### Table of mean nearest-neighbour distance and density of states near the Fermi level for crystals of four elements

For 13 crystals of four elements, the mean nearest-neighbour distance and density of states near the Fermi level were calculated with rev-vdW-DF2. The program used was VASP. The table below shows the results. The column with the mean atomic mass was not calculated. It is obtained from the formula of each crystal.

```
crystal            mean atomic mass (u)  mean nearest-neighbour distance (Å)  DOS within 0.2 eV of the Fermi level (states/eV per atom)
In2GeTe2S2 (R3m)                     89                               2.7034                                                        0.5
SiSnSbN (P3m1)                       71                               2.1181                                                        0.1
NbWP2Br2 (P-6m2)                     83                               2.5611                                                        0.7
NbSi3Ge2C2 (P3m1)                    43                               2.1412                                                        0.4
Hf2TeSeS2 (Cm)                      105                               2.6168                                                        0.1
MnNi2SnS6 (Cm)                       48                               2.2113                                                        0.5
Cd3SnTeSe3 (Pmmm)                   103                               2.8274                                                        0.2
HfGeSnC (R3m)                        95                               2.3199                                                        0.4
Ga2InSbN2 (P3m1)                     67                               2.1346                                                        0.2
ReWTe3Se (P3m1)                     139                               2.6621                                                        0.6
HfSnTe2Se2 (Pm)                     118                               2.7523                                                        0.3
Ni2SeSO (P-6m2)                      49                               2.2127                                                        0.7
GeSnPbTe4 (R3m)                     130                               2.9978                                                        0.6
```

Among these crystals, the mean nearest-neighbour distance ranges from 2.1181 Å for SiSnSbN to 2.9978 Å for GeSnPbTe4. Crystals with a higher mean atomic mass mostly have a larger mean nearest-neighbour distance as well. This is a tendency, not a strict rule. The tendency does not hold for SiSnSbN and MnNi2SnS6. For SiSnSbN, the mean atomic mass is 71 u and the mean nearest-neighbour distance is 2.1181 Å. For MnNi2SnS6, they are 48 u and 2.2113 Å. So SiSnSbN has the higher mean atomic mass but the smaller mean nearest-neighbour distance.